### Results: maximum gap near the Fermi level and distance to the site's neighbours of aluminium-doped crystals

The table below lists the maximum gap near the Fermi level and distance to the site's neighbours of 15 aluminium-doped crystals, all calculated with GFN1-xTB in tblite 0.8.0.

```
crystal,crystal structure,defect,max. gap near the Fermi level (eV),mean distance to neighbours (Å)
BN,zinc blende,"Al-doped, cell of 54 atoms",7.44,1.7651
C,diamond,"Al-doped, cell of 54 atoms",5.06,1.7823
SiC5,P3m1,"Al-doped, +0.75% biaxial strain in the (0001) plane, cell of 54 atoms",1.36,1.8935
SiC,Imm2,"Al-doped, −3% biaxial strain in the (110) plane, cell of 32 atoms",1.10,2.0112
GeC,P3m1,"Al-doped, cell of 30 atoms",2.81,2.0459
Si5SnC6,P3m1,"Al-doped, cell of 36 atoms",1.72,2.0597
TiSi4C5,R3m,"Al-doped, cell of 40 atoms",0.20,2.0797
GeSiC2,R3m,"Al-doped, cell of 28 atoms",0.66,2.0855
Si7SnC8,F-43m,"Al-doped, cell of 32 atoms",1.90,2.1013
BP,–,"Al-doped, sheet, cell of 32 atoms",1.15,2.2528
BAs,–,"Al-doped, sheet, cell of 32 atoms",0.75,2.3146
MoSeS,P-6m2,"Al-doped, cell of 24 atoms",0.37,2.4179
Si5Ge3,Cm,"Al-doped, cell of 32 atoms",0.20,2.4902
Si7Ge3,R3m,"Al-doped, cell of 30 atoms",0.29,2.4952
Si5Ge7,P3m1,"Al-doped, cell of 36 atoms",0.21,2.5037
```

On the whole, crystals with a larger maximum gap near the Fermi level have a smaller distance to the site's neighbours, though the trend is not strict. Comparing Al-doped Si7SnC8 and Al-doped SiC shows an exception. The maximum gap near the Fermi level is larger for Al-doped Si7SnC8 (1.90 eV) than for Al-doped SiC (1.10 eV). The distance to the site's neighbours, however, is larger for Al-doped Si7SnC8 (2.1013 Å) than for Al-doped SiC (2.0112 Å). Another counter-example: although Al-doped BAs has a larger maximum gap near the Fermi level than Al-doped TiSi4C5 (0.75 eV and 0.20 eV respectively), its distance to the site's neighbours is larger, at 2.3146 Å compared with 2.0797 Å. Of the crystals in the table, 8 contain carbon. Their mean distance to the site's neighbours is 2.0074 Å, while that of the others is 2.3199 Å.